### A table of calculated change in volume per atom and distance to the site's neighbours for point defects in crystals that contain magnesium

The table lists the change in volume per atom and distance to the site's neighbours of 12 point defects in crystals that contain magnesium, calculated with PET-OMat-S in UPET.

| crystal | crystal structure | defect | change in volume (%) | mean distance to neighbours (Å) |
|---|---|---|---|---|
| MgZn2CdO4 | Amm2 | Ga-doped, cell of 32 atoms | -1.881 | 1.9027 |
| Mg6InAg | P4/mmm | Mn-doped, cell of 32 atoms | -1.774 | 3.0685 |
| MgHgSe2 | R3m | P-doped, cell of 28 atoms | -0.523 | 2.4839 |
| MgZn2Hg2Te5 | I-4m2 | Al-doped, cell of 50 atoms | -0.241 | 2.6799 |
| MgZn4CdO6 | Cm | Al-doped, cell of 24 atoms | -0.032 | 1.8311 |
| MgRh6As4 | P-6m2 | Pt-doped, cell of 33 atoms | 0.505 | 2.5786 |
| MgCu3Se2S2 | P3m1 | Bi-doped, cell of 32 atoms | 2.104 | 2.6742 |
| Mg2ZnCd3Te6 | C222 | Bi-doped, cell of 24 atoms | 2.761 | 3.0727 |
| MgTiB2O6 | R-3 | Ag-doped, cell of 40 atoms | 2.937 | 2.2984 |
| MgO | rock salt | 6.25% F | 3.193 | 2.2427 |
| Mg5ZnSe6 | Cmmm | 16.7% Br | 3.883 | 2.8510 |
| MgZnO2 | P4/mmm | 25% In | 7.458 | 2.2393 |

The values gave no indication of a clear link between the change in volume per atom and the distance to the site's neighbours. The largest distance to the site's neighbours in the table was found for Bi-doped Mg2ZnCd3Te6, at 3.0727 Å, and the smallest for Al-doped MgZn4CdO6, at 1.8311 Å. Averaged over the 5 crystals that contain oxygen, the distance to the site's neighbours was 2.1028 Å. The remaining crystals averaged 2.7727 Å.